The minimum direct gap and formation energy of crystals that contain nitrogen

What follows is a set of 7 crystals that contain nitrogen, with the minimum direct gap and formation energy of each worked out by calculation with LDA in GPAW.

```
crystal   structure  minimum direct gap (eV)  formation energy (eV/atom)
ScAlN2        P-6m2                     1.95                       -1.74
Si3Ge3N8        P-6                     3.31                       -0.86
InAlN2         R-3m                     2.30                       -0.66
Ge3N4         Fd-3m                     2.15                       -0.31
AlN        wurtzite                     4.41                       -1.69
MgSiN2       Pna2_1                     4.78                       -1.47
HfSi5N8         I-4                     3.45                       -1.29
```

No crystal in the table has a formation energy above that of Ge3N4, which comes to -0.31 eV/atom, and none falls below that of ScAlN2, at -1.74 eV/atom. Knowing the minimum direct gap of a crystal in this table tells one little about its formation energy.